**Table of band gap, ionisation energy and electron affinity for films with (001) faces**

For 11 films with (001) faces we calculated band gap, ionisation energy and electron affinity with LAK, using VASP, and collected the results in the table. The crystal structures had been relaxed with PBE before these calculations.

```
crystal        crystal structure                     film  band gap (eV)  ionisation energy (eV)  electron affinity (eV)
ZnSn2O5(001)                Cmcm                    5.2 Å            0.4                    6.37                     6.0
ScN(001)               rock salt                    9.0 Å            0.7                    3.79                     3.1
Sc3In2N5(001)                  –  11 Å, In at the surface            0.9                    4.01                     3.2
Sc3Al2N5(001)                  –  11 Å, Al at the surface            0.9                    5.53                     4.7
Sc2AlN3(001)                Immm                    9.2 Å            1.2                    3.62                     2.4
Bi2Se3(001)                 Pnma                   22.9 Å            1.4                    5.66                     4.2
Ag2SO4(001)                 Fddd                    6.1 Å            2.0                    6.77                     4.7
LuNbO4(001)                 P2_1                   10.7 Å            2.9                    4.09                     1.2
KI(001)                rock salt                   18.0 Å            4.4                    6.01                     1.6
KBr(001)               rock salt                   13.4 Å            4.6                    6.01                     1.4
CaBr2(001)                     –  11 Å, Ca at the surface            4.7                    6.75                     2.0
```

- The electron affinity and the band gap tend to move in opposite directions: a larger electron affinity usually comes with a smaller band gap.
- Compare Ag2SO4(001) with ScN(001). With 4.7 eV, Ag2SO4(001) has a larger electron affinity than ScN(001) (3.1 eV), and still its band gap of 2.0 eV is larger than that of ScN(001), which is 0.7 eV.
- We find a further exception in CaBr2(001) and LuNbO4(001). Here CaBr2(001) has the larger electron affinity, 2.0 eV versus 1.2 eV, while its band gap of 4.7 eV is larger than the value of 2.9 eV for LuNbO4(001).
- A mean band gap of 0.9 eV holds for the 4 crystals that contain scandium, compared with 2.9 eV for the others.
- No crystal here exceeds the band gap of CaBr2(001), which is 4.7 eV, and none falls below that of ZnSn2O5(001), which is 0.4 eV.